Change in volume per atom and maximum gap near the Fermi level of point defects in crystals that contain arsenic

The table lists the change in volume per atom and maximum gap near the Fermi level of 11 point defects in crystals that contain arsenic. All values were calculated with PBE in GPAW 26.7.0.

| crystal | crystal structure | defect | change in volume (%) | max. gap near the Fermi level (eV) |
|---|---|---|---|---|
| AlAs | zinc blende | 6.25% Zn | −0.1 | 1.460 |
| Al2AsP | R3m | Te-doped, cell of 28 atoms | 1.2 | 1.407 |
| Al5GaAs6 | P3m1 | In-doped, cell of 36 atoms | 1.2 | 1.076 |
| Al3Ga4As7 | Cm | Be-doped, cell of 28 atoms | −2.1 | 0.886 |
| BAs | wurtzite | Sn-doped, −2% biaxial strain in the (0001) plane, cell of 36 atoms | 0.8 | 0.836 |
| Ga3BAs4 | P-43m | C-doped, cell of 32 atoms | −3.8 | 0.552 |
| AlGa2As3 | Cm | 12.5% Zn, −1.6% biaxial strain in the (10-10) plane | 0.0 | 0.540 |
| GaBAs2 | P-4m2 | Si-doped, cell of 32 atoms | 3.0 | 0.422 |
| NaMnAs | P4/nmm | Zn-doped, cell of 24 atoms | 0.7 | 0.342 |
| AlGaSbAs | R3m | Ge-doped, +2% biaxial strain in the (0001) plane, cell of 28 atoms | 0.6 | 0.310 |
| AlGa4As5 | R3m | Si-doped, cell of 40 atoms | 0.4 | 0.243 |

Knowing the change in volume per atom of a crystal in this table says little about its maximum gap near the Fermi level. Of all entries, AlAs with 6.25% Zn has the largest maximum gap near the Fermi level (1.460 eV) and Si-doped AlGa4As5 the smallest maximum gap near the Fermi level (0.243 eV).